**Defect formation energy and outward shift of the neighbours across point defects in crystals that contain germanium**

I ran PBEsol calculations in GPAW for 9 point defects in crystals that contain germanium. The table gives their defect formation energy and outward shift of the neighbours.

| crystal | crystal structure | defect | defect formation energy (eV) | mean outward shift of neighbours (Å) |
|---|---|---|---|---|
| Si9Ge | R3m | Si vacancy (site 6 of 9), cell of 39 atoms | 3.1 | -0.3 |
| Ge | P6_3/mmc | Ge vacancy (site 1 of 2), cell of 31 atoms | 2.1 | -0.3 |
| WMoSi2Ge2 | P4mm | Mo vacancy, cell of 23 atoms | 3.3 | 0.0 |
| Ru4SiGe3 | R3 | Ge-on-Si antisite, cell of 32 atoms | 0.7 | 0.0 |
| Si3Ge2Sn | P3m1 | Ge vacancy (site 1 of 2), cell of 23 atoms | 2.3 | -0.3 |
| W2Mo2Si5Ge3 | Pm | Si-on-W antisite (next to 4 Ge and 6 Si), cell of 24 atoms | 4.1 | 0.0 |
| SiGe | R3m | Ge-on-Si antisite (next to 1 Ge and 3 Si), +2.4% biaxial strain in the (0001) plane, cell of 32 atoms | -0.1 | 0.0 |
| SiGe5 | Imm2 | Ge vacancy (next to 3 Ge and 1 Si), cell of 29 atoms | 2.7 | -0.4 |
| Sc6ZnGeN8 | P-42m | Zn-on-Sc antisite (site 3 of 3), cell of 32 atoms | 4.9 | 0.0 |

In this set, the outward shift of the neighbours doesn't follow the defect formation energy in any clear direction. The highest defect formation energy belongs to the Zn-on-Sc antisite in Sc6ZnGeN8, with 4.9 eV. The lowest belongs to the Ge-on-Si antisite in SiGe, with -0.1 eV. Each defect is neutral. Its energy is for atoms exchanged with the pure elements.